The following table gives calculated values for 19 crystals of space group R3m that contain arsenic. The minimum optical phonon frequency and maximum zone-centre phonon frequency without LO shift were computed with PBEsol, and all runs were performed with VASP.

\begin{tabular}{lrr}
\hline
crystal & min. optical phonon at Γ (cm⁻¹) & max. phonon at Γ, no LO shift (cm⁻¹) \\
\hline
AgAsO3 & -138.19 & 847 \\
Tl3AsO3 & 16.02 & 635 \\
Al2In3Sb3As2 & 24.64 & 306 \\
GaIn4Sb3As2 & 25.93 & 208 \\
In5SbAsP3 & 27.80 & 312 \\
Cd2AsI & 28.88 & 209 \\
GaIn4SbAs4 & 29.14 & 245 \\
In5As4P & 30.99 & 308 \\
GaIn4As4P & 31.65 & 339 \\
In5As3P2 & 32.22 & 316 \\
AlGaIn3As5 & 33.27 & 354 \\
Sb3AsSe3 & 36.48 & 232 \\
ZnCdAsI & 36.52 & 255 \\
Al3Ga2Sb2As3 & 36.96 & 361 \\
Bi3As5 & 37.01 & 208 \\
Al2Ga2SbAs3 & 41.78 & 356 \\
Ga4InAs2P3 & 42.85 & 373 \\
Al5As4N & 47.27 & 678 \\
B2SbAs & 110.07 & 674 \\
\hline
\end{tabular}

The values of minimum optical phonon frequency and maximum zone-centre phonon frequency without LO shift do not appear to be related in any systematic way here. In the phonon table, negative frequencies denote imaginary modes, which indicate that the structure is not stable in this form.